# Computed change in volume per atom and distance to the site's neighbours for a set of point defects in crystals that contain sulfur

Listed in the table are the change in volume per atom and distance to the site's neighbours of 11 point defects in crystals that contain sulfur, computed with CHGNet 0.3.0+D3(BJ) using the the chgnet package code.

| crystal | crystal structure | defect | change in volume (%) | mean distance to neighbours (Å) |
|---|---|---|---|---|
| Cu2ZnSnS4 | I-4 | Si-doped, cell of 40 atoms | -2.2 | 2.15 |
| Mo2SeS3 | P3m1 | 16.7% P | -1.3 | 2.44 |
| W3MoSeS7 | P3m1 | Sb-doped, cell of 48 atoms | -0.5 | 2.81 |
| W2TeSe2S | P3m1 | 5.56% P | -0.3 | 2.45 |
| ZrHf2S6 | P-3m1 | Se-doped, cell of 36 atoms | 0.2 | 2.67 |
| SbSBr | Pnma | Se-doped, cell of 24 atoms | 0.9 | 2.78 |
| CdZnS2 | P3m1 | 25% Sb | 0.9 | 2.67 |
| SnSeS | Cm | 12.5% Bi | 1.5 | 2.82 |
| Ga4Te3S | P3m1 | Pb-doped, −2% biaxial strain in the (0001) plane, cell of 32 atoms | 1.5 | 2.94 |
| ReSeS | P-1 | 25% Cl | 3.8 | 2.72 |
| ZrSnS4 | P3m1 | 25% Sb | 4.6 | 2.97 |

If you sort the table by change in volume per atom, you will find that a larger change in volume per atom generally means a larger distance to the site's neighbours. Look at CdZnS2 with 25% Sb and Sb-doped W3MoSeS7 to see that the rule is not strict: CdZnS2 with 25% Sb has a larger change in volume per atom (0.9 % against -0.5 %), but a smaller distance to the site's neighbours (2.67 Å against 2.81 Å). The change in volume per atom ranges from -2.2 % for Si-doped Cu2ZnSnS4 up to 4.6 % for ZrSnS4 with 25% Sb.